## Density, formation energy and volume per atom computed for a set of crystals of space group Pm-3m

For 7 crystals of space group Pm-3m, the density, formation energy and volume per atom were calculated with PBEsol in VASP and are given in the table. The mean atomic mass column is derived from the formula, not from the calculations.

```json
[
  {"crystal": "La3YN", "density (g/cm³)": 6.367, "formation energy (eV/atom)": -0.5497, "mean atomic mass (u)": 103.9, "volume per atom (Å³)": 27.103},
  {"crystal": "La4As3N", "density (g/cm³)": 6.278, "formation energy (eV/atom)": -1.2630, "mean atomic mass (u)": 99.3, "volume per atom (Å³)": 26.265},
  {"crystal": "CsRb3F4", "density (g/cm³)": 4.141, "formation energy (eV/atom)": -2.6652, "mean atomic mass (u)": 58.2, "volume per atom (Å³)": 23.322},
  {"crystal": "Sr4SO3", "density (g/cm³)": 4.506, "formation energy (eV/atom)": -2.4577, "mean atomic mass (u)": 53.8, "volume per atom (Å³)": 19.833},
  {"crystal": "TaNb3B4", "density (g/cm³)": 8.741, "formation energy (eV/atom)": -0.6488, "mean atomic mass (u)": 62.9, "volume per atom (Å³)": 11.943},
  {"crystal": "Cu3AgN", "density (g/cm³)": 8.837, "formation energy (eV/atom)": 0.1946, "mean atomic mass (u)": 62.5, "volume per atom (Å³)": 11.744},
  {"crystal": "Zr3VO8", "density (g/cm³)": 6.053, "formation energy (eV/atom)": -3.1127, "mean atomic mass (u)": 37.7, "volume per atom (Å³)": 10.348}
]
```

Crystals with a higher formation energy tend to have a higher density. Compared with TaNb3B4, La3YN goes against the tendency. Its formation energy is higher (-0.5497 eV/atom against -0.6488 eV/atom), but its density is lower (6.367 g/cm³ against 8.741 g/cm³). Among these crystals, the density is highest for Cu3AgN (8.837 g/cm³) and lowest for CsRb3F4 (4.141 g/cm³).